For 13 point defects in crystals that contain germanium, the defect formation energy, outward shift of the neighbours and maximum shift of a host atom were calculated with PBE in CP2K, and the results are collected in the following table.

```json
[
  {"crystal": "Si3Ge4Sn", "crystal structure": "Pmm2", "defect": "Sn-on-Ge antisite (next to 4 Si), cell of 32 atoms", "defect formation energy (eV)": 0.3, "mean outward shift of neighbours (Å)": 0.13, "max. shift of a host atom (Å)": 0.14},
  {"crystal": "Si2GeN4", "crystal structure": "P2_1/m", "defect": "Ge-on-Si antisite (site 2 of 2), cell of 28 atoms", "defect formation energy (eV)": 2.6, "mean outward shift of neighbours (Å)": 0.08, "max. shift of a host atom (Å)": 0.09},
  {"crystal": "Si4GeSn3", "crystal structure": "R3m", "defect": "Si vacancy (site 3 of 4), cell of 31 atoms", "defect formation energy (eV)": 1.3, "mean outward shift of neighbours (Å)": -0.16, "max. shift of a host atom (Å)": 0.37},
  {"crystal": "GeSn3O8", "crystal structure": "P2/m", "defect": "Ge-on-Sn antisite (site 1 of 2), cell of 24 atoms", "defect formation energy (eV)": 0.2, "mean outward shift of neighbours (Å)": -0.11, "max. shift of a host atom (Å)": 0.13},
  {"crystal": "SiGe3", "crystal structure": "P-4m2", "defect": "Ge-on-Si antisite, cell of 32 atoms", "defect formation energy (eV)": 0.0, "mean outward shift of neighbours (Å)": 0.05, "max. shift of a host atom (Å)": 0.05},
  {"crystal": "Ge", "crystal structure": "P6_3/mmc", "defect": "Ge vacancy (site 2 of 2), cell of 31 atoms", "defect formation energy (eV)": 2.1, "mean outward shift of neighbours (Å)": -0.16, "max. shift of a host atom (Å)": 0.42},
  {"crystal": "Si3Ge", "crystal structure": "P3m1", "defect": "Ge vacancy, −1.5% biaxial strain in the (0001) plane, cell of 35 atoms", "defect formation energy (eV)": 3.1, "mean outward shift of neighbours (Å)": -0.35, "max. shift of a host atom (Å)": 0.43},
  {"crystal": "Si2GeSn3", "crystal structure": "P3m1", "defect": "Ge-on-Sn antisite (next to 3 Si and 1 Sn), cell of 24 atoms", "defect formation energy (eV)": 0.1, "mean outward shift of neighbours (Å)": -0.11, "max. shift of a host atom (Å)": 0.14},
  {"crystal": "NiRuGe4", "crystal structure": "R-3m", "defect": "Ni vacancy, cell of 23 atoms", "defect formation energy (eV)": 1.3, "mean outward shift of neighbours (Å)": 0.00, "max. shift of a host atom (Å)": 0.11},
  {"crystal": "TiTa2Si4Ge2", "crystal structure": "C2", "defect": "Ti-on-Si antisite (next to 5 Si, 2 Ta and 3 Ti), cell of 27 atoms", "defect formation energy (eV)": 1.0, "mean outward shift of neighbours (Å)": 0.03, "max. shift of a host atom (Å)": 0.12},
  {"crystal": "Ge11Pb", "crystal structure": "P3m1", "defect": "Ge vacancy (site 5 of 11), cell of 47 atoms", "defect formation energy (eV)": 2.0, "mean outward shift of neighbours (Å)": -0.22, "max. shift of a host atom (Å)": 0.49},
  {"crystal": "SiGe2Pb", "crystal structure": "P3m1", "defect": "Pb-on-Ge antisite (next to 3 Ge and 1 Si), cell of 36 atoms", "defect formation energy (eV)": 0.5, "mean outward shift of neighbours (Å)": 0.18, "max. shift of a host atom (Å)": 0.20},
  {"crystal": "Si5Ge", "crystal structure": "I-4m2", "defect": "Ge vacancy, cell of 29 atoms", "defect formation energy (eV)": 3.4, "mean outward shift of neighbours (Å)": -0.39, "max. shift of a host atom (Å)": 0.48}
]
```

At one end of the range lies the Pb-on-Ge antisite in SiGe2Pb, with an outward shift of the neighbours of 0.18 Å, and at the other end lies the Ge vacancy in Si5Ge, with an outward shift of the neighbours of −0.39 Å. Crystals with a larger maximum shift of a host atom tend to have a smaller outward shift of the neighbours.

An exception is provided by the Pb-on-Ge antisite in SiGe2Pb and the Ni vacancy in NiRuGe4. The maximum shift of a host atom is larger for the Pb-on-Ge antisite in SiGe2Pb, at 0.20 Å compared with 0.11 Å, yet the outward shift of the neighbours of the Pb-on-Ge antisite in SiGe2Pb is larger, at 0.18 Å compared with 0.00 Å. A further exception is provided by the Sn-on-Ge antisite in Si3Ge4Sn and the Ti-on-Si antisite in TiTa2Si4Ge2. The larger maximum shift of a host atom is found for the Sn-on-Ge antisite in Si3Ge4Sn (0.14 Å against 0.12 Å), yet its outward shift of the neighbours of 0.13 Å is larger than the 0.03 Å obtained for the Ti-on-Si antisite in TiTa2Si4Ge2. Only neutral defects are considered, and the atoms added or removed are exchanged with the pure elements.